Films that contain oxygen and their calculated maximum atomic spin moment, ionisation energy and electron affinity

CP2K calculations at the PBE level were carried out for 7 films that contain oxygen, and the resulting maximum atomic spin moment, ionisation energy and electron affinity are tabulated below. All crystal structures had first been relaxed with PBEsol before the values were calculated.

| crystal | crystal structure | film | max. spin moment of an atom (μB) | ionisation energy (eV) | electron affinity (eV) |
|---|---|---|---|---|---|
| HfVO4(100) | Cmmm | 13.1 Å | 1.169 | 6.29 | 6.2 |
| TaCrO4(110) | I4_1md | 4.7 Å | 2.970 | 6.10 | 5.1 |
| TiVO4(010) | Cmmm | 6.5 Å | 1.111 | 5.36 | 5.3 |
| MnWO4(001) | P2/c | 10.0 Å | 4.875 | 5.34 | 4.3 |
| Mg3Zn5Ni2O10(11-20) | – | 8 Å, Ni at the surface | 1.556 | 5.20 | 4.9 |
| Cs2NiO2(110) | I4/mmm | 12.3 Å | 1.131 | 3.47 | 2.3 |
| TiNiO3(0001) | R-3 | 4.5 Å | 1.528 | 2.03 | 2.0 |

Of all entries, the maximum atomic spin moment is largest for MnWO4(001) (4.875 μB) and smallest for TiVO4(010) (1.111 μB). The values in the table give no indication of a clear link between the maximum atomic spin moment and the electron affinity. Although TiVO4(010) and Cs2NiO2(110) have almost equal maximum atomic spin moments, 1.111 μB and 1.131 μB, their electron affinities are clearly different, at 5.3 eV and 2.3 eV.